The formation energy and Young's modulus of crystals of space group P1

For 15 crystals of space group P1 I calculated the formation energy and Young's modulus with PET-MAD-S 1.6, using UPET, and the following table sets out the results. The mean atomic mass is taken from the formula, so it is not a calculated result like the rest of the table.

```json
[
  {"crystal": "Hg2GeSnBi3P", "formation energy (eV/atom)": 0.13, "Young's modulus (GPa)": 31, "mean atomic mass (u)": 156.30},
  {"crystal": "CdHg4Te4Se", "formation energy (eV/atom)": -0.30, "Young's modulus (GPa)": 33, "mean atomic mass (u)": 150.41},
  {"crystal": "In4Se5S", "formation energy (eV/atom)": -0.70, "Young's modulus (GPa)": 34, "mean atomic mass (u)": 88.62},
  {"crystal": "Zn4Cd8Te4Se5S3", "formation energy (eV/atom)": -0.72, "Young's modulus (GPa)": 46, "mean atomic mass (u)": 90.09},
  {"crystal": "Hg2GeSnSb3P", "formation energy (eV/atom)": 0.06, "Young's modulus (GPa)": 51, "mean atomic mass (u)": 123.60},
  {"crystal": "ScAlCu2SeS3", "formation energy (eV/atom)": -1.12, "Young's modulus (GPa)": 56, "mean atomic mass (u)": 46.77},
  {"crystal": "Mg2Zn2TeSeS2", "formation energy (eV/atom)": -1.14, "Young's modulus (GPa)": 57, "mean atomic mass (u)": 56.26},
  {"crystal": "AlInCu2SeS3", "formation energy (eV/atom)": -0.78, "Young's modulus (GPa)": 71, "mean atomic mass (u)": 55.51},
  {"crystal": "AlTlCu2SeS3", "formation energy (eV/atom)": -0.63, "Young's modulus (GPa)": 71, "mean atomic mass (u)": 66.70},
  {"crystal": "Ga2In4Sb3AsP2", "formation energy (eV/atom)": -0.28, "Young's modulus (GPa)": 72, "mean atomic mass (u)": 91.74},
  {"crystal": "AlGaCu2SeS3", "formation energy (eV/atom)": -0.81, "Young's modulus (GPa)": 84, "mean atomic mass (u)": 49.87},
  {"crystal": "Be2SiSnSbAs3", "formation energy (eV/atom)": -0.17, "Young's modulus (GPa)": 109, "mean atomic mass (u)": 63.92},
  {"crystal": "Zn4SiGeSn2N8", "formation energy (eV/atom)": -0.40, "Young's modulus (GPa)": 223, "mean atomic mass (u)": 44.48},
  {"crystal": "Mg4Si3GeN8", "formation energy (eV/atom)": -1.23, "Young's modulus (GPa)": 261, "mean atomic mass (u)": 22.89},
  {"crystal": "Si5C7", "formation energy (eV/atom)": 0.80, "Young's modulus (GPa)": 356, "mean atomic mass (u)": 18.71}
]
```

At one end of the range in Young's modulus stands Si5C7 with 356 GPa, at the other Hg2GeSnBi3P with 31 GPa. If I compare two crystals from the table, the one with the higher mean atomic mass more often than not has the lower Young's modulus. Not every pair fits. For Ga2In4Sb3AsP2 and ScAlCu2SeS3 the mean atomic mass is 91.74 u and 46.77 u, the Young's modulus 72 GPa and 56 GPa, so Ga2In4Sb3AsP2 has the higher Young's modulus in spite of its higher mean atomic mass. The 4 crystals that contain silicon have a mean Young's modulus of 237 GPa, the others one of 55 GPa.

Calculations of this kind leave open whether each of these crystals can be made. A few exist only on paper.